Point defects in crystals that contain tantalum compared by maximum shift of a host atom, outward shift of the neighbours and defect formation energy

For 15 point defects in crystals that contain tantalum, the following table gives the maximum shift of a host atom, outward shift of the neighbours and defect formation energy. All values were calculated with SevenNet-0, using SevenNet 0.13.0.

```
crystal	crystal structure	defect	max. shift of a host atom (Å)	mean outward shift of neighbours (Å)	defect formation energy (eV)
TaNbB2O8	I-4m2	Ta-on-Nb antisite, cell of 48 atoms	0.01	-0.011	-1.1
TaNb4N5	P-6m2	N vacancy (site 2 of 3), cell of 39 atoms	0.03	0.019	3.3
TaWN2	P-6m2	W-on-Ta antisite, −1.2% biaxial strain in the (0001) plane, cell of 36 atoms	0.04	0.029	1.7
KLiTa2O6	R3	Li-on-Ta antisite (site 1 of 2), cell of 30 atoms	0.48	0.214	11.4
LiTa2AgO6	R3	Ag vacancy, cell of 39 atoms	0.06	-0.017	-0.3
Ta2AsP	Imm2	As vacancy, cell of 35 atoms	0.07	-0.063	2.3
LaTaSi2O8	I-4m2	Si vacancy (site 2 of 2), cell of 47 atoms	0.47	-0.162	8.8
TaWMo4P6	Pmm2	P vacancy (site 2 of 4), cell of 23 atoms	0.06	-0.039	2.3
TaAlO4	Pbcn	O vacancy (next to 1 Al and 2 Ta), cell of 47 atoms	0.30	0.222	4.9
TaNbCo6	P4/mmm	Co vacancy (next to 8 Co and 4 Nb), cell of 31 atoms	0.03	-0.022	1.2
TaNb3C4	Pm-3m	C vacancy (next to 6 Nb), cell of 31 atoms	0.11	0.112	0.1
Ta6O	C2/m	O vacancy, cell of 27 atoms	0.25	-0.087	0.5
TaAlN2O	Cc	N vacancy (next to 1 Al and 2 Ta), cell of 39 atoms	0.19	-0.118	4.9
Ta3Nb	Fm-3m	Ta-on-Nb antisite, cell of 32 atoms	0.01	0.001	0.0
Ba2TiTaO6	P4/mmm	Ba vacancy, cell of 29 atoms	0.25	0.032	2.6
```

As a rule, though not always, the crystals whose defect formation energy is higher are also those whose maximum shift of a host atom is larger. Compare the N vacancy in TaNb4N5 with the O vacancy in Ta6O. The defect formation energy of the N vacancy in TaNb4N5 is 3.3 eV, that of the O vacancy in Ta6O 0.5 eV, and yet the maximum shift of a host atom of the N vacancy in TaNb4N5 (0.03 Å) is smaller than that of the O vacancy in Ta6O (0.25 Å). The highest defect formation energy in the table belongs to the Li-on-Ta antisite in KLiTa2O6, at 11.4 eV, and the lowest to the Ta-on-Nb antisite in TaNbB2O8, at −1.1 eV. The defect energies are for neutral defects, with atoms exchanged with the pure elements.